For 10 point defects in crystals that contain gallium, the distance to the site's neighbours and change in volume per atom were calculated with PET-OMat-S using UPET 0.3.1. The results are tabulated below.

| crystal | crystal structure | defect | mean distance to neighbours (Å) | change in volume (%) |
|---|---|---|---|---|
| Al2Ga6As7P | P3m1 | Zn-doped, cell of 48 atoms | 2.46 | -0.2 |
| AlGa2Sb3 | Cm | 16.7% Si | 2.65 | -0.1 |
| GaP | I-4m2 | Ge-doped, +1.2% biaxial strain in the (001) plane, cell of 32 atoms | 2.38 | 0.1 |
| Ga2CS | R3m | Zn-doped, cell of 28 atoms | 2.12 | 0.3 |
| TaGaCd2P4 | Pmm2 | Ge-doped, cell of 32 atoms | 2.63 | 0.6 |
| Nb6AlGa | Pm-3 | Pb-doped, cell of 32 atoms | 3.02 | 1.5 |
| AlGaSbAs | Pmm2 | Sn-doped, cell of 32 atoms | 2.76 | 1.6 |
| Al3Ga4As7 | R3m | Bi-doped, cell of 42 atoms | 2.69 | 1.7 |
| InGaZnO4 | R3m | Sr-doped, cell of 28 atoms | 2.44 | 2.9 |
| Ga3AlN4 | P-43m | Pb-doped, cell of 32 atoms | 2.19 | 3.7 |

Comparing the change in volume per atom with the distance to the site's neighbours gave no clear pattern for this set. Mean change in volume per atom: 0.2 % for the 3 crystals that contain phosphorus, 1.7 % for the others. At the top of the range for change in volume per atom stood Pb-doped Ga3AlN4 with 3.7 %, and at the bottom stood Zn-doped Al2Ga6As7P with -0.2 %.